Calculated transverse speed of sound and elastic constant C13 for crystals that contain strontium

We calculate the transverse speed of sound and elastic constant C13 of 9 crystals that contain strontium with PBE, running GPAW 26.7.0, and collect the results in this table. The calculations do not produce the mean atomic mass. We compute it from the formula.

```
crystal    structure  transverse speed of sound (km/s)  mean atomic mass (u)  C13 (GPa)
Sr2TiPbO6       P4mm                             2.730                    53         64
Sr2AsH        P4/mmm                             2.531                    63          7
Sr2CaO3        P-3m1                             3.635                    44         50
SrSi2      CdI2 type                             3.149                    48         30
SrAgHSe       P4/nmm                             2.062                    69         32
BaSrZr2O6     P4/mmm                             4.013                    50         76
Sr4As2O       I4/mmm                             2.710                    74         24
SrTi2SnO6     P4/mmm                             4.226                    40        109
Sr4Sb2O       I4/mmm                             2.445                    87         22
```

As a rule, though not without exceptions, the elastic constant C13 is higher where the transverse speed of sound is higher. Sr2AsH and SrAgHSe run against this tendency: Sr2AsH has the higher transverse speed of sound (2.531 km/s against 2.062 km/s), yet its elastic constant C13 is lower (7 GPa against 32 GPa). SrTi2SnO6 has the highest elastic constant C13 in the table, at 109 GPa, and Sr2AsH has the lowest, at 7 GPa.